Mean nearest-neighbour distance and effective electron mass for a set of single layers that contain sulfur

The table lists the mean nearest-neighbour distance and effective electron mass of 7 single layers that contain sulfur, calculated with PBE in VASP 6.6.1.

| crystal | mean nearest-neighbour distance (Å) | electron mass (mₑ) |
|---|---|---|
| PtSnSe2S2 | 2.4879 | 0.5 |
| LaBiS2O | 2.5284 | 0.1 |
| GeS | 2.4237 | 0.3 |
| Sb4Te5S | 2.8292 | 0.1 |
| ZrTiSnS6 | 2.4870 | 0.5 |
| Mg2SnSe6S | 2.5246 | 0.5 |
| Sb8Te3S9 | 2.5860 | 0.2 |

Across the table, the mean nearest-neighbour distance spans from 2.4237 Å for GeS up to 2.8292 Å for Sb4Te5S. On the whole, the mean nearest-neighbour distance and the effective electron mass move in opposite directions, with a larger mean nearest-neighbour distance mostly matching a smaller effective electron mass. The tendency does not hold for PtSnSe2S2 and GeS. Although PtSnSe2S2 has a larger mean nearest-neighbour distance, 2.4879 Å compared with 2.4237 Å, its effective electron mass of 0.5 mₑ is larger than the 0.3 mₑ of GeS. LaBiS2O and Mg2SnSe6S have nearly the same mean nearest-neighbour distance, 2.5284 Å and 2.5246 Å, but their effective electron mass differs clearly, 0.1 mₑ against 0.5 mₑ.